**Point defects in crystals that contain germanium, maximum gap near the Fermi level, maximum atomic spin moment and distance to the site's neighbours**

The table below lists 9 point defects in crystals that contain germanium with their maximum gap near the Fermi level, maximum atomic spin moment and distance to the site's neighbours. All values were calculated with PBEsol in GPAW 26.7.0.

```
crystal,crystal structure,defect,max. gap near the Fermi level (eV),max. spin moment of an atom (μB),mean distance to neighbours (Å)
TiGeO3,–,"Sb-doped, sheet, cell of 30 atoms",1.6,0.12,1.978
ZrHfGe2O8,I-4,"P-doped, cell of 24 atoms",1.1,0.13,1.803
SiGeS4,I-4,"Cl-doped, cell of 30 atoms",1.0,0.17,2.469
TiGeN2O,Cm,8.33% C,1.4,0.18,2.051
Ge3SnO8,Cmmm,"N-doped, cell of 24 atoms",0.6,0.29,1.963
Ge2N2O,Cmc2_1,"P-doped, cell of 30 atoms",1.1,0.30,2.281
Ge2Se3S,C2,"V-doped, cell of 36 atoms",0.6,0.83,2.252
Si2GeN4,P2_1/m,"V-doped, cell of 28 atoms",1.6,0.87,1.845
SiGeO4,Cmmm,"V-doped, cell of 24 atoms",0.7,0.96,1.907
```

For these crystals, the distance to the site's neighbours and the maximum gap near the Fermi level appear to be unrelated. Of all crystals here, P-doped ZrHfGe2O8 comes out with the smallest distance to the site's neighbours, 1.803 Å. At the other end is Cl-doped SiGeS4, with 2.469 Å.